Density and band gap of crystals that contain magnesium

For 8 crystals that contain magnesium we calculated the density and band gap with HSEsol in the unnamed plane-wave code, and the results are gathered in the table below.

| crystal | structure | density (g/cm³) | band gap (eV) |
|---|---|---|---|
| MgScAu2 | Heusler | 10.68 | 0.0 |
| MgScAg2 | Heusler | 6.37 | 0.0 |
| MgScCu2 | Heusler | 5.11 | 0.0 |
| MgZnGe2As4 | I-4 | 4.80 | 1.2 |
| MgCdS2 | P4/mmm | 4.48 | 1.1 |
| Y3MgN | Pm-3m | 4.47 | 0.0 |
| MgGeAs2 | I-42d | 4.24 | 1.6 |
| Mg2ZnC3N6 | C2/m | 3.06 | 4.3 |

Of all the crystals in the table, MgScAu2 has the highest density at 10.68 g/cm³, while Mg2ZnC3N6 has the lowest at 3.06 g/cm³. There is a general tendency for the band gap to be smaller in crystals whose density is higher, with some exceptions. MgZnGe2As4 and Y3MgN break the pattern: MgZnGe2As4 has the higher density of the two (4.80 g/cm³ versus 4.47 g/cm³), and still its band gap (1.2 eV) is larger than that of Y3MgN (0.0 eV). A clean trend appears in the series MgScCu2 5.11 g/cm³, MgScAg2 6.37 g/cm³, MgScAu2 10.68 g/cm³: as one element is exchanged for the next one down its group, the density goes up at each step.